Work function and surface energy of films with (010) faces

We calculated the work function and surface energy of 17 films with (010) faces with PBEsol, running the calculations in GPAW 26.7.0. The table gathers the results.

| crystal | crystal structure | film | work function (eV) | surface energy (J/m²) |
|---|---|---|---|---|
| MoSiGe(010) | Fdd2 | 11.0 Å | 4.38 | 1.707 |
| Zr2GaSb(010) | Amm2 | 3.9 Å | 4.10 | 1.812 |
| NbMo(010) | Cmmm | 4.5 Å | 4.58 | 2.754 |
| CuSe2(010) | Pnnm | 12.2 Å | 5.07 | 0.276 |
| AgAuPt2(010) | C2/m | 7.0 Å | 4.86 | 1.793 |
| NiPdGe2(010) | P2_1/m | 5.3 Å | 4.49 | 1.446 |
| PdSi(010) | Pnma | 3.5 Å | 4.67 | 1.569 |
| FeCo(010) | Cmmm | 8.0 Å | 5.06 | 2.639 |
| HfMoAs4(010) | Cm | 6.7 Å | 4.52 | 1.643 |
| TaWMo2Si8(010) | Cmm2 | 11.8 Å | 4.46 | 2.506 |
| MoAsP(010) | Cmc2_1 | 22.9 Å | 4.79 | 1.249 |
| NiIrSiGe(010) | Pmc2_1 | 17.8 Å | 4.87 | 2.732 |
| PbTe(010) | NiAs type | 3.9 Å | 4.43 | 0.451 |
| HfTaSi(010) | Pnma | 5.4 Å | 3.85 | 2.840 |
| NbVS4(010) | Cmmm | 8.3 Å | 5.47 | 0.375 |
| Nb2AsP(010) | Pc | 4.8 Å | 4.77 | 1.967 |
| Na6ZnSn2(010) | C2/m | 8.1 Å | 3.18 | 0.438 |

For surface energy and work function, this table shows no clear relation. Scanning the surface energy column, you will find the largest value for HfTaSi(010), at 2.840 J/m², and the smallest for CuSe2(010), at 0.276 J/m².